Listed are 15 crystals of three elements with their longitudinal speed of sound and mean nearest-neighbour distance, all calculated with PET-MAD-S 1.6 as implemented in UPET 0.3.1.

| crystal | longitudinal speed of sound (km/s) | mean nearest-neighbour distance (Å) |
|---|---|---|
| Ti2VC3 (I4/mmm) | 9.537 | 2.11 |
| CrWO6 (P4/mmm) | 8.468 | 1.83 |
| SrGeO3 (cubic perovskite) | 7.709 | 2.06 |
| Mg3CdO4 (Pm-3m) | 7.565 | 2.19 |
| MgHfB4 (Immm) | 7.088 | 2.03 |
| Al2GaP3 (Imm2) | 7.002 | 2.37 |
| Ga2PN (Pmc2_1) | 6.515 | 2.07 |
| NbAl10W (P321) | 6.431 | 2.76 |
| Hf5SiN8 (R-3m) | 5.860 | 2.04 |
| TiWN (P4/nmm) | 5.566 | 2.18 |
| TaNbP2 (P-6) | 5.156 | 2.44 |
| Li2AlPd (F-43m) | 4.912 | 2.63 |
| CuSbS2 (C2/m) | 4.008 | 2.55 |
| LaSiGe (P2/c) | 3.909 | 2.66 |
| Cu3SbTe4 (C2/m) | 3.259 | 2.69 |

Where the longitudinal speed of sound is higher, the mean nearest-neighbour distance is mostly smaller. Mg3CdO4 and Hf5SiN8 go against this tendency: Mg3CdO4 has the higher longitudinal speed of sound (7.565 km/s against 5.860 km/s), yet its mean nearest-neighbour distance is larger (2.19 Å against 2.04 Å). The longitudinal speed of sound of Ti2VC3, 9.537 km/s, is the highest longitudinal speed of sound listed, while that of Cu3SbTe4, 3.259 km/s, is the lowest longitudinal speed of sound. The 3 crystals that contain oxygen have a mean longitudinal speed of sound of 7.914 km/s, the others one of 5.770 km/s. With longitudinal speeds of sound of 6.515 km/s and 6.431 km/s, Ga2PN and NbAl10W are almost alike in longitudinal speed of sound, yet their mean nearest-neighbour distances differ clearly: 2.07 Å against 2.76 Å.